## Crystals that contain nitrogen: volume per atom and formation energy

For 16 crystals that contain nitrogen, the volume per atom and formation energy were calculated with MACE-MPA-0 using MACE, and the results are given below.

```
crystal           volume per atom (Å³)  formation energy (eV/atom)
HfNb2N3 (I4/mmm)                 11.33                       -1.29
Zr3NbC2N2 (R-3m)                 12.17                       -1.26
AlB3N4 (P6_3mc)                   6.99                       -1.07
ZrHf2N (Cmmm)                    17.67                       -0.92
TaSiN2 (P3m1)                    11.21                       -0.73
Ti2Mo2CN (Pm)                    12.28                       -0.70
Al8As4P3N (R3m)                  20.33                       -0.54
TaW2N3 (R32)                     10.15                       -0.53
TaMoN2 (P4/mmm)                  10.71                       -0.53
TaMoCN (R3m)                     10.75                       -0.52
TaCr3CN3 (P3m1)                   9.18                       -0.41
CrW2CN2 (Amm2)                    9.44                       -0.20
AlIn4N5 (R3m)                    14.98                       -0.18
Cr3SnN (Pm-3m)                   11.73                       -0.14
InNi3N (Pm-3m)                   11.70                       -0.10
SiGe3Sn4N8 (P1)                  16.52                       -0.09
```

No clear connection between the formation energy and the volume per atom can be seen in this table. The largest volume per atom belongs to Al8As4P3N, at 20.33 Å³, while AlB3N4 has the smallest, at 6.99 Å³. Although Al8As4P3N and TaMoN2 are close in formation energy (-0.54 eV/atom against -0.53 eV/atom), their volumes per atom are clearly apart: 20.33 Å³ for Al8As4P3N and 10.71 Å³ for TaMoN2.

The results say nothing about whether each crystal can be made. Some of them have been described only on paper.